The table lists the gap between filled and empty levels and outward shift of the neighbours of 7 point defects in crystals that contain arsenic, calculated with PBE in GPAW 26.7.0.

| crystal | crystal structure | defect | gap between filled and empty levels (eV) | mean outward shift of neighbours (Å) |
|---|---|---|---|---|
| SiGe5AsP5 | – | As-on-P antisite (site 3 of 5), sheet, cell of 36 atoms | 1.506 | 0.02 |
| AlGa2As3 | Imm2 | Ga-on-Al antisite, cell of 30 atoms | 0.571 | 0.01 |
| FeAs2 | Pnnm | Fe-on-As antisite, cell of 24 atoms | 0.184 | 0.01 |
| Ga3AlAs4 | Pm | As vacancy (site 2 of 4), cell of 31 atoms | 0.000 | -0.20 |
| GaInAs2 | R3m | As vacancy (next to 4 In), cell of 31 atoms | 0.000 | -0.21 |
| Al3As2P | Imm2 | As vacancy, cell of 29 atoms | 0.021 | -0.23 |
| Al8GaInAs10 | Cm | As vacancy (site 8 of 10), cell of 39 atoms | 0.000 | -0.29 |

A larger gap between filled and empty levels tends to go with a larger outward shift of the neighbours. Exceptions exist. For the As vacancy in Al3As2P, the gap between filled and empty levels is 0.021 eV and the outward shift of the neighbours -0.23 Å, for the As vacancy in Ga3AlAs4 they are 0.000 eV and -0.20 Å, so the gap between filled and empty levels of the As vacancy in Al3As2P is larger while its outward shift of the neighbours is smaller.